In this example we look at 9 films with (110) faces. For each of them the table gives the mean nearest-neighbour distance and surface energy, all calculated with PET-OMAD-S using UPET.

| crystal | crystal structure | film | mean nearest-neighbour distance (Å) | surface energy (J/m²) |
|---|---|---|---|---|
| Li9Al4(110) | P-1 | 4.3 Å | 2.76 | 0.80 |
| Al4Pt(110) | I4/m | 4.4 Å | 2.61 | 1.26 |
| AlRh(110) | CsCl type | 12.7 Å | 2.53 | 1.90 |
| Cu(110) | fcc | 18.9 Å | 2.49 | 1.96 |
| TiTaSi4(110) | C2/m | 6.9 Å | 2.48 | 2.03 |
| ZnS(110) | zinc blende | 15.4 Å | 2.29 | 0.51 |
| CuCl(110) | zinc blende | 5.6 Å | 2.24 | -0.03 |
| HfTi2N3(110) | I4/mmm | 4.3 Å | 2.07 | 1.38 |
| HfTi3N4(110) | P4/mmm | 4.3 Å | 2.06 | 1.36 |

Reading down the column, we find that the surface energy is highest for TiTaSi4(110), at 2.03 J/m², and lowest for CuCl(110), at -0.03 J/m². The surface energy and the mean nearest-neighbour distance do not seem to follow each other in any clear way for the crystals listed.